Listed are 6 crystals of space group Fm-3m that contain fluorine. For each, volume per atom, refractive index and maximum zone-centre phonon frequency without LO shift were calculated with LDA, using VASP 6.6.1.

\begin{tabular}{lrrr}
\hline
crystal & volume per atom (Å³) & long-wavelength refractive index & max. phonon at Γ, no LO shift (cm⁻¹) \\
\hline
K2SiF6 & 13.111 & 1.42 & 747 \\
Cs2YAgF6 & 18.064 & 1.63 & 524 \\
Cs2RbYF6 & 20.694 & 1.52 & 519 \\
Cs2KYF6 & 19.339 & 1.53 & 516 \\
Cs2NaYF6 & 16.941 & 1.56 & 494 \\
Cs2LiYF6 & 15.599 & 1.60 & 467 \\
\hline
\end{tabular}

There is no evident relation between volume per atom and refractive index among these crystals. The largest volume per atom in the table is that of Cs2RbYF6 (20.694 Å³), the smallest that of K2SiF6 (13.111 Å³). In the series Cs2LiYF6 15.599 Å³, Cs2NaYF6 16.941 Å³, Cs2KYF6 19.339 Å³, Cs2RbYF6 20.694 Å³, one element is replaced by the next heavier member of its group, and volume per atom rises at each step.

Densities from LDA are usually slightly too high, because its volumes are slightly smaller than measured.